## A table of change in volume per atom and distance to the site's neighbours for bismuth-doped crystals

We calculated the change in volume per atom and distance to the site's neighbours of 9 bismuth-doped crystals with PET-OMat-S. The calculations used UPET. The table gives the results.

| crystal | crystal structure | defect | change in volume (%) | mean distance to neighbours (Å) |
|---|---|---|---|---|
| Mg4TeS3 | Pm | Bi-doped, cell of 32 atoms | 0.283 | 2.849 |
| InP | zinc blende | Bi-doped, cell of 32 atoms | 1.809 | 2.779 |
| Mg2InAgS4 | I-42m | Bi-doped, cell of 40 atoms | 2.033 | 2.732 |
| ZrTi3N4 | Cmmm | Bi-doped, cell of 32 atoms | 2.801 | 2.354 |
| HfNbN2 | P-3m1 | Bi-doped, cell of 32 atoms | 2.894 | 2.424 |
| SnPb2O4 | P4_2/mbc | Bi-doped, cell of 28 atoms | 3.187 | 2.277 |
| MgFe2SnO6 | R3 | Bi-doped, cell of 40 atoms | 3.407 | 2.336 |
| Ir3WO8 | Immm | Bi-doped, cell of 24 atoms | 4.865 | 2.252 |
| GeO2 | P4_2/mnm | Bi-doped, cell of 24 atoms | 7.994 | 2.161 |

The largest distance to the site's neighbours in the table belongs to Bi-doped Mg4TeS3 (2.849 Å). The smallest distance to the site's neighbours belongs to Bi-doped GeO2 (2.161 Å). Change in volume per atom and distance to the site's neighbours mostly run in opposite directions. A larger change in volume per atom usually comes with a smaller distance to the site's neighbours. Bi-doped HfNbN2 and Bi-doped ZrTi3N4 go against this trend. The change in volume per atom of Bi-doped HfNbN2 is larger (2.894 % against 2.801 %). Yet its distance to the site's neighbours is larger: 2.424 Å against 2.354 Å. The mean distance to the site's neighbours is 2.256 Å among the 4 crystals that contain oxygen and 2.628 Å among the remaining ones.